The table lists the refractive index and shear modulus of 8 crystals that contain caesium. We calculate all values with PBE in Quantum ESPRESSO.

```
crystal	structure	long-wavelength refractive index	shear modulus (GPa)
CsNa3F4	Pm-3m	1.43	16
CsKGaAgF6	F-43m	1.57	9
CsSrCl3	Cmcm	1.61	8
CsRbH2	P4/mmm	1.71	7
CsRbSr2Cl6	Amm2	1.60	7
CsRbSnCl6	F-43m	1.66	5
CsRbHfCl6	F-43m	1.65	5
CsRbSnBr6	F-43m	1.81	4
```

The refractive index and the shear modulus mostly move in opposite directions: a higher refractive index usually comes with a lower shear modulus. CsRbH2 does not follow this trend. Its refractive index is higher than that of CsRbHfCl6 (1.71 against 1.65), but its shear modulus is higher (7 GPa against 5 GPa). The refractive index ranges from 1.43 for CsNa3F4 up to 1.81 for CsRbSnBr6.